For 9 crystals of space group Fm-3m, the table gives the maximum atomic spin moment and band gap as calculated with SCAN in VASP 6.6.1. Structures were not relaxed with the method used here but earlier, with r2SCAN. Unlike the other columns, the mean atomic mass is not calculated but taken from the formula.

| crystal | mean atomic mass (u) | max. spin moment of an atom (μB) | band gap (eV) |
|---|---|---|---|
| Rb2CoF6 | 38 | 3.46 | 0.90 |
| Sr2TiRuO6 | 42 | 1.42 | 0.00 |
| HfVF6 | 43 | 2.68 | 2.34 |
| Cs2CoF6 | 49 | 3.45 | 1.01 |
| Ba2NbFeO6 | 52 | 4.13 | 0.98 |
| ZrRuPb2O6 | 70 | 0.00 | 0.00 |
| Co7Pt | 76 | 1.94 | 0.00 |
| Cs2MoBr6 | 93 | 1.81 | 0.00 |
| CoPt7 | 178 | 2.35 | 0.00 |

In most cases, a crystal with a larger band gap also has a larger maximum atomic spin moment. Compare HfVF6 with Rb2CoF6. The band gap of HfVF6 is larger (2.34 eV against 0.90 eV), while its maximum atomic spin moment is smaller (2.68 μB against 3.46 μB).

Of all the crystals listed, Ba2NbFeO6 has the largest maximum atomic spin moment (4.13 μB) and ZrRuPb2O6 the smallest (0.00 μB). A mean maximum atomic spin moment of 3.20 μB is found for the 3 crystals that contain fluorine, and one of 1.94 μB for the others.